I calculated the volume per atom, effective electron mass and band gap of 9 crystals that contain fluorine with rSCAN in GPAW, and the table below lists the results. The mean atomic mass is not a result of the calculations. It follows from the formula.

\begin{tabular}{lrrrrr}
\hline
crystal & structure & volume per atom (Å³) & mean atomic mass (u) & electron mass (mₑ) & band gap (eV) \\
\hline
CsF & rock salt & 27.11 & 76.0 & 0.415 & 6.086 \\
RbF & rock salt & 22.08 & 52.2 & 0.474 & 6.372 \\
Rb3KF4 & Pm-3m & 21.29 & 46.4 & 0.492 & 6.374 \\
RbKF2 & P4/mmm & 20.44 & 40.6 & 0.509 & 6.404 \\
RbK3F4 & Pm-3m & 19.54 & 34.8 & 0.527 & 6.522 \\
KF & rock salt & 18.50 & 29.0 & 0.544 & 6.947 \\
CsCdF3 & cubic perovskite & 17.78 & 60.5 & 0.419 & 4.077 \\
ScAgF4 & R-3m & 12.95 & 38.1 & 0.641 & 2.881 \\
Cd4H5F3 & P-43m & 11.82 & 42.6 & 0.338 & 1.284 \\
\hline
\end{tabular}

As a rough rule, a larger effective electron mass comes with a lower mean atomic mass in these crystals. One exception is RbF: its effective electron mass is larger than that of Cd4H5F3 (0.474 mₑ against 0.338 mₑ), yet its mean atomic mass is higher (52.2 u against 42.6 u). Of all rows, ScAgF4 shows the largest effective electron mass, at 0.641 mₑ. The smallest effective electron mass belongs to Cd4H5F3, at 0.338 mₑ. I followed one element down its group: KF 0.544 mₑ, RbF 0.474 mₑ, CsF 0.415 mₑ. The effective electron mass falls at every step.